# Results for films that contain molybdenum: mean nearest-neighbour distance and work function

Calculated with PBEsol in Quantum ESPRESSO, the mean nearest-neighbour distance and work function of 13 films that contain molybdenum are collected in the table below.

| crystal | crystal structure | film | mean nearest-neighbour distance (Å) | work function (eV) |
|---|---|---|---|---|
| Nb2W4Mo3(001) | – | 14 Å, Nb at the surface | 2.71 | 3.963 |
| W2Mo5(0001) | – | 13 Å, Mo at the surface | 2.60 | 4.070 |
| ReW2Mo4(0001) | – | 13 Å, Re at the surface | 2.60 | 4.506 |
| RuW3Mo(100) | – | 13 Å, Ru at the surface | 2.60 | 4.729 |
| WMo2Si2Ge4(001) | C2/m | 12.5 Å | 2.59 | 4.521 |
| WMo2Si6(001) | C222 | 6.6 Å | 2.52 | 4.311 |
| WMoSi4(110) | Cmme | 5.9 Å | 2.42 | 4.916 |
| Ni4Mo(001) | I4/m | 5.3 Å | 2.41 | 4.809 |
| MoC(10-10) | NiAs type | 7.5 Å | 2.12 | 4.662 |
| WMo2N3(11-20) | P-6m2 | 4.3 Å | 2.07 | 4.280 |
| MoB(110) | I4_1/amd | 5.5 Å | 2.04 | 4.822 |
| Co2MoB4(001) | – | 12 Å, Co at the surface | 1.92 | 5.154 |
| MoB2(10-11) | P6/mmm | 4.1 Å | 1.85 | 4.934 |

Mean nearest-neighbour distance ranges from 1.85 Å for MoB2(10-11) to 2.71 Å for Nb2W4Mo3(001). The table shows a tendency for a larger mean nearest-neighbour distance to go along with a smaller work function. Compared with WMo2N3(11-20), RuW3Mo(100) has the larger mean nearest-neighbour distance (2.60 Å against 2.07 Å), yet its work function, at 4.729 eV against 4.280 eV, is larger.